Using MACE-MPA-0+D3(BJ) in MACE, we calculate the outward shift of the neighbours, maximum shift of a host atom and defect formation energy for each of 16 point defects in crystals that contain hafnium. The table shows the values.

```
crystal     crystal structure                                             defect  mean outward shift of neighbours (Å)  max. shift of a host atom (Å)  defect formation energy (eV)
Hf3SnO8                  P3m1          O vacancy (site 4 of 4), cell of 35 atoms                                 −0.36                          0.491                          4.20
ZrHfSi2O8               I-4m2          O vacancy (site 1 of 2), cell of 35 atoms                                 −0.17                          0.197                          5.84
HfSiC2                   P3m1         Hf vacancy (site 1 of 3), cell of 35 atoms                                 −0.10                          0.159                          5.59
HfSn2Se6                 C2/m                Hf-on-Sn antisite, cell of 27 atoms                                 −0.04                          0.061                         −2.75
Mg4HfN4                 P-43m  Hf-on-Mg antisite (site 1 of 2), cell of 36 atoms                                 −0.04                          0.124                         −0.26
ZrHfO4                     Pc                Hf-on-Zr antisite, cell of 24 atoms                                 −0.02                          0.031                         −0.62
HfSnO4                   Cmmm                Hf-on-Sn antisite, cell of 24 atoms                                  0.00                          0.009                         −5.40
ZrHf2TiO8               I-42m                Zr-on-Hf antisite, cell of 24 atoms                                  0.03                          0.027                          0.63
ZrHf3O8                  Amm2  Zr-on-Hf antisite (site 2 of 2), cell of 24 atoms                                  0.03                          0.030                          0.64
HfSnSe3S                 P3m1         Se vacancy (site 3 of 3), cell of 23 atoms                                  0.09                          0.182                          3.29
HfTiO4                   P2_1          O vacancy (site 4 of 4), cell of 23 atoms                                  0.09                          0.316                          5.17
HfSn3O8                  Cmmm         Sn vacancy (site 1 of 2), cell of 23 atoms                                  0.11                          0.489                         12.18
ZrHf3Se3S5                 Pm          S vacancy (site 2 of 5), cell of 23 atoms                                  0.12                          0.138                          3.88
HfTiN2Cl2                Pmm2        Cl vacancy (next to 2 Ti), cell of 23 atoms                                  0.13                          0.220                          2.85
HfO2                 P4_2/mnm                        O vacancy, cell of 23 atoms                                  0.14                          0.192                          0.85
Hf2Pt2SeS7                 Cm          S vacancy (site 3 of 7), cell of 23 atoms                                  0.24                          0.564                          1.98
```

We see defect formation energy and maximum shift of a host atom move together in most rows: a crystal with a higher defect formation energy usually has a larger maximum shift of a host atom. The tendency does not hold for the Hf vacancy in HfSiC2 and the S vacancy in Hf2Pt2SeS7. Although the Hf vacancy in HfSiC2 has the higher defect formation energy of the two, 5.59 eV against 1.98 eV, its maximum shift of a host atom of 0.159 Å is smaller than the 0.564 Å of the S vacancy in Hf2Pt2SeS7. The Hf-on-Sn antisite in HfSnO4 gives the smallest maximum shift of a host atom we find in this table, 0.009 Å, while the S vacancy in Hf2Pt2SeS7 gives the largest maximum shift of a host atom, 0.564 Å. We split the table into the 5 crystals that contain zirconium and the others. The mean maximum shift of a host atom is 0.085 Å for the first group and 0.255 Å for the second. The defects are neutral, and their energies refer to atoms exchanged with the pure elements.